# Status of the heat capacity at 300 K, elastic constant C12, linear thermal expansion coefficient at 300 K and lattice parameter a calculations for crystals of space group P2_13 that contain palladium

This report covers 7 crystals of space group P2_13 that contain palladium. For each of them I calculated the heat capacity at 300 K, elastic constant C12, linear thermal expansion coefficient at 300 K and lattice parameter a with PBEsol in VASP, and the table gives the values.

| crystal | isobaric heat capacity at 300 K (J/(K·mol of atoms)) | C12 (GPa) | linear thermal expansion at 300 K (×10⁻⁶/K) | a (Å) |
|---|---|---|---|---|
| AlPd | 23 | 115 | 10 | 4.8510 |
| PdAsS | 24 | 83 | 8 | 5.9257 |
| PdSbS | 24 | 72 | 9 | 6.1612 |
| PdAsSe | 24 | 78 | 8 | 6.0801 |
| PdSi | 24 | 162 | 14 | 4.8215 |
| GaPd | 25 | 117 | 13 | 4.8799 |
| PdBiSe | 25 | 70 | 9 | 6.4251 |

Broadly, a crystal with a higher elastic constant C12 has a smaller lattice parameter a in these results. The trend does not hold for GaPd and AlPd. Although the elastic constant C12 of GaPd is higher (117 GPa compared with 115 GPa), its lattice parameter a of 4.8799 Å is larger than the 4.8510 Å of AlPd. Of the crystals in the table, PdBiSe has the largest lattice parameter a (6.4251 Å) and PdSi the smallest lattice parameter a (4.8215 Å).